**Crystals of three elements: transverse speed of sound, elastic constant C11, density and effective hole mass**

The transverse speed of sound, elastic constant C11, density and effective hole mass given here for 15 crystals of three elements are computed values. They come from r2SCAN calculations carried out with the unnamed code.

```
crystal                transverse speed of sound (km/s)  C11 (GPa)  density (g/cm³)  hole mass (mₑ)
ScAuGe (half-Heusler)                              2.31      146.8              8.6             0.2
WPbO4 (I4_1/amd)                                   1.51      116.4              7.3             0.7
ThSiO4 (I4_1/amd)                                  3.01      315.7              6.7             1.3
CoPtBr6 (R-3)                                      1.85       54.7              6.0             1.9
ZnCd3Se4 (P-43m)                                   1.81       68.7              5.5             0.3
Cu4SO (P-43m)                                      0.69      102.4              5.3             0.4
AlGa2N3 (I-4m2)                                    4.76      397.3              5.2             0.5
In3AsP2 (I-4m2)                                    2.55      115.2              5.0             0.1
BaNb2O6 (P-31m)                                    2.68      215.6              5.0             1.1
Si2SnC (P31m)                                      4.17      224.5              4.5             0.3
BaBe3O4 (P-62c)                                    4.32      286.7              4.4             1.6
SrCa2F6 (P-3m1)                                    3.29      131.0              3.6             2.6
TiSiC2 (P3m1)                                      4.94      353.6              3.6             0.7
Mg6Se5S (R3)                                       2.41       77.0              3.1             0.7
Al5AsP4 (I-4)                                      4.36      144.2              2.6             0.3
```

Crystals with a higher elastic constant C11 tend to have a higher transverse speed of sound. The trend is not strict. An example against the trend is ThSiO4. Its elastic constant C11 of 315.7 GPa exceeds the 144.2 GPa of Al5AsP4. Its transverse speed of sound of 3.01 km/s is nonetheless lower than that of Al5AsP4, which is 4.36 km/s. The tendency also fails for WPbO4 compared with Mg6Se5S. The elastic constant C11 is 116.4 GPa for WPbO4 and 77.0 GPa for Mg6Se5S, so WPbO4 has the higher elastic constant C11. The transverse speed of sound is 1.51 km/s for WPbO4 and 2.41 km/s for Mg6Se5S, so that of WPbO4 is lower. Of all crystals listed, TiSiC2 has the highest transverse speed of sound (4.94 km/s). Cu4SO has the lowest transverse speed of sound (0.69 km/s).